Calculated band gap, mean nearest-neighbour distance and energy above the bulk of single layers

This table gives calculated values of the band gap, mean nearest-neighbour distance and energy above the bulk for 15 single layers. The calculations were carried out with PBE+D3(BJ) in CP2K 2026.2.

| crystal | band gap (eV) | mean nearest-neighbour distance (Å) | energy above the bulk (J/m²) |
|---|---|---|---|
| As2O3 | 3.86 | 1.827 | 0.263 |
| BiTeCl | 1.90 | 2.986 | 0.348 |
| HgI2 | 1.85 | 2.856 | 0.232 |
| GeSn3S8 | 1.15 | 2.529 | 0.388 |
| Bi2S3 | 1.12 | 2.795 | 0.408 |
| Sn2SeS3 | 1.06 | 2.629 | 0.388 |
| GeSnS4 | 0.99 | 2.468 | 0.370 |
| SnSeS | 0.90 | 2.657 | 0.382 |
| Sb2Te3 | 0.76 | 3.042 | 0.489 |
| BiSbSe3 | 0.75 | 2.872 | 0.438 |
| Sb2TeSe2 | 0.73 | 2.892 | 0.508 |
| CuSnO2 | 0.00 | 2.037 | 0.389 |
| Al2CuS4 | 0.00 | 2.256 | 0.848 |
| AgF2 | 0.00 | 2.116 | 0.611 |
| In3Te4 | 0.00 | 2.947 | 0.442 |

Of all the entries, HgI2 shows the lowest energy above the bulk and Al2CuS4 the highest, with values of 0.232 J/m² and 0.848 J/m² respectively. The band gap and the energy above the bulk tend to move in opposite directions: most crystals with a larger band gap have a lower energy above the bulk. A case that does not fit is that of Sb2Te3 and CuSnO2. The band gap is 0.76 eV for Sb2Te3 and 0.00 eV for CuSnO2, and the energy above the bulk is 0.489 J/m² and 0.389 J/m², so the crystal with the larger band gap here has the higher energy above the bulk.